**Crystals that contain aluminium: minimum direct gaps**

Below are the minimum direct gaps of 10 crystals that contain aluminium. The values are results of GLLB-SC calculations carried out with GPAW. All structures used here had previously been relaxed with PBEsol. The mean atomic mass depends only on the formula and is therefore not a calculated result.

```
crystal     structure  mean atomic mass (u)  minimum direct gap (eV)
Al7GaN8            Pm                  23.2                     5.94
YAl7N8           Cmmm                  24.4                     5.59
ScAlGaInO6         Cm                  35.2                     5.00
AlInO3       P6_3/mmc                  38.0                     4.95
AlGa3P4         P-43m                  45.0                     2.66
AlInP2          F-43m                  50.9                     2.30
HfAl2PbO6         R32                  53.6                     4.73
Al2SbAs         P-4m2                  62.7                     1.49
NbAlPb2O6      P4/mmm                  63.0                     2.11
AlIn3As4        P-4m2                  83.9                     0.70
```

Crystals with a larger minimum direct gap mostly have a lower mean atomic mass. One exception is HfAl2PbO6. Its minimum direct gap is larger than that of AlGa3P4 (4.73 eV against 2.66 eV), but its mean atomic mass, 53.6 u, is higher than that of AlGa3P4, 45.0 u. The minimum direct gap ranges from 0.70 eV for AlIn3As4 to 5.94 eV for Al7GaN8.